The table below lists the volume per atom and formation energy of 18 crystals of two elements, all calculated with PET-OMAD-S in UPET.

```
crystal             volume per atom (Å³)  formation energy (eV/atom)
ZrS2 (I4_1/amd)                    22.76                       -1.49
TiSe (CsCl type)                   15.80                       -0.94
GaPt (P2_13)                       14.72                       -0.65
NbRh (Pmma)                        15.39                       -0.41
MgIn3 (Cu3Au type)                 23.84                       -0.06
VMo4 (Fmmm)                        14.86                       -0.05
AlW3 (Pm-3n)                       15.22                       -0.03
W3Mo2 (C2/m)                       15.57                        0.00
Ti2W3 (Fmmm)                       15.93                        0.02
ZrNb2 (Fmmm)                       18.87                        0.06
PdIr (P-3m1)                       14.32                        0.08
K3Ba (Fm-3m)                       70.03                        0.09
Si3Sn (R3)                         23.08                        0.09
KBa3 (Fm-3m)                       61.35                        0.10
IrMo (P-3m1)                       14.74                        0.10
MoSi2 (fluorite)                   16.17                        0.22
B4C3 (R-3m)                         6.26                        0.24
Ge7C (Pmn2_1)                      19.72                        0.30
```

The formation energy and the volume per atom did not follow each other in any clear way here. The largest volume per atom in the table was found for K3Ba, at 70.03 Å³. The smallest volume per atom was that of B4C3, at 6.26 Å³.